Values of distance to the site's neighbours and change in volume per atom for 6 arsenic-doped crystals. They were calculated in SIESTA 5.4.2 with PBEsol.

| crystal | crystal structure | defect | mean distance to neighbours (Å) | change in volume (%) |
|---|---|---|---|---|
| Cd2TeSe | P-4m2 | As-doped, cell of 32 atoms | 2.58 | -0.3 |
| Mg2Ge | antifluorite | As-doped, cell of 24 atoms | 2.83 | 0.0 |
| KLiTe | P4/nmm | As-doped, −1% biaxial strain in the (001) plane, cell of 24 atoms | 2.71 | -0.8 |
| Li3SbTe4 | P-43m | As-doped, cell of 32 atoms | 2.69 | -8.0 |
| Zn6SeS5 | P3m1 | As-doped, cell of 36 atoms | 2.40 | 0.8 |
| Mg2Si | antifluorite | As-doped, cell of 24 atoms | 2.82 | -0.1 |

For distance to the site's neighbours, the top value is 2.83 Å, for As-doped Mg2Ge. The bottom value is 2.40 Å, for As-doped Zn6SeS5. The change in volume per atom does not follow the distance to the site's neighbours in any clear way in these data.